## Surface energy and mean nearest-neighbour distance of films that contain thorium

The workflow computed surface energy and mean nearest-neighbour distance for 7 films that contain thorium. It used SevenNet-0 as the method and SevenNet 0.13.0 as the program. The results are collected in the following table.

| crystal | crystal structure | film | surface energy (J/m²) | mean nearest-neighbour distance (Å) |
|---|---|---|---|---|
| ThSiO4(100) | I4_1/amd | 10.7 Å | 0.8 | 1.761 |
| ThZrTiO6(010) | Cm | 7.8 Å | 0.8 | 1.972 |
| ThS(110) | rock salt | 8.0 Å | 0.8 | 2.808 |
| ThAlRh(10-10) | P-62m | 6.1 Å | 1.1 | 2.683 |
| Th3Si2(101) | P4/mbm | 5.4 Å | 1.2 | 2.834 |
| ThB6(311) | Pm-3m | 3.7 Å | 1.7 | 1.835 |
| ThB12(001) | Fm-3m | 11.3 Å | 2.0 | 1.769 |

For Th3Si2(101), the mean nearest-neighbour distance is 2.834 Å. No other crystal in the table reaches this value. At the other end, ThSiO4(100) has the smallest mean nearest-neighbour distance, 1.761 Å. The mean nearest-neighbour distance does not follow the surface energy in any clear way here.